Table of crystals of space group P2_13 that contain selenium with their density, formation energy and lattice parameter a

The following table collects calculated density, formation energy and lattice parameter a for 12 crystals of space group P2_13 that contain selenium. We obtain them with MACE-MPA-0 in MACE. The formula alone fixes the mean atomic mass, so this column does not depend on the calculations.

```
crystal  density (g/cm³)  formation energy (eV/atom)  a (Å)  mean atomic mass (u)
PdSeS                6.3                       −0.22  6.109                 72.48
PdAsSe               7.5                       −0.37  6.141                 86.77
NiSnSe               7.5                       −0.32  6.099                 85.46
NiSbSe               7.6                       −0.30  6.099                 86.47
PdTeSe               7.7                       −0.32  6.469                104.33
PdSnSe               7.7                       −0.48  6.402                101.37
PdSbSe               7.8                       −0.42  6.394                102.38
NbPdSe               8.2                       −0.17  6.092                 92.77
RhSbSe               8.2                       −0.56  6.256                101.21
PdBiSe               9.4                       −0.39  6.527                131.46
PtSnSe              10.1                       −0.54  6.375                130.92
IrSbSe              10.7                       −0.46  6.254                130.98
```

Of all entries, IrSbSe has the highest density, at 10.7 g/cm³, and PdSeS the lowest density, at 6.3 g/cm³. As a rule, the mean atomic mass is higher where the density is higher. NbPdSe runs against this tendency: its density is higher than that of PdTeSe (8.2 g/cm³ against 7.7 g/cm³), yet its mean atomic mass is lower (92.77 u against 104.33 u). Why is PdTeSe less dense than NbPdSe even though its atoms are heavier? Its atoms take up more room, 22.6 Å³ per atom against 18.8 Å³, and this explains the result. Each step down the group raises the density, as the series NiSnSe 7.5 g/cm³, PdSnSe 7.7 g/cm³, PtSnSe 10.1 g/cm³ shows.